Crystals that contain copper: elastic constant C11 and band gap

Here are 17 crystals that contain copper. We calculated their elastic constant C11 and band gap with GFN1-xTB, using tblite.

| crystal | structure | C11 (GPa) | band gap (eV) |
|---|---|---|---|
| CuBr2 | P4/mmm | 149.6 | 0.000 |
| CuI2 | P4/mmm | 134.0 | 0.000 |
| Cu4Br3Cl | Pm-3m | 112.8 | 1.283 |
| Cu3IBr2 | P-3m1 | 98.5 | 1.294 |
| Zr2CuSe4 | spinel | 94.3 | 0.000 |
| LiZr4CuS8 | F-43m | 93.0 | 0.000 |
| Cu5Cl4F | I4/mmm | 90.5 | 0.508 |
| CuAg3I4 | R-3m | 86.0 | 1.589 |
| CuI | wurtzite | 77.8 | 2.697 |
| CuAg3Br2Cl2 | R-3m | 76.2 | 1.216 |
| CuAg3Br4 | R-3m | 70.3 | 1.288 |
| CuCl | zinc blende | 69.5 | 1.755 |
| CuI | zinc blende | 66.5 | 2.678 |
| CuBr | wurtzite | 65.7 | 2.211 |
| CuBr | zinc blende | 60.1 | 2.183 |
| Cu2HgI4 | I-42m | 27.7 | 2.874 |
| Cu2HgBr4 | I-42m | 20.3 | 2.489 |

The band gap and the elastic constant C11 mostly pull in opposite directions. The crystals with the larger band gap tend to have the lower elastic constant C11. Here's an exception. The band gap of CuI (wurtzite), 2.697 eV, is larger than the 2.183 eV of CuBr (zinc blende). Even so, the elastic constant C11 of CuI (wurtzite) is higher: 77.8 GPa, where CuBr (zinc blende) has 60.1 GPa. Here's another one. Cu4Br3Cl has the larger band gap, 1.283 eV against 0.000 eV for LiZr4CuS8. But its elastic constant C11 is higher: 112.8 GPa against 93.0 GPa. In the series CuCl 1.755 eV, CuBr (zinc blende) 2.183 eV, CuI (zinc blende) 2.678 eV, only one element changes, going down the group. And the band gap climbs every step of the way.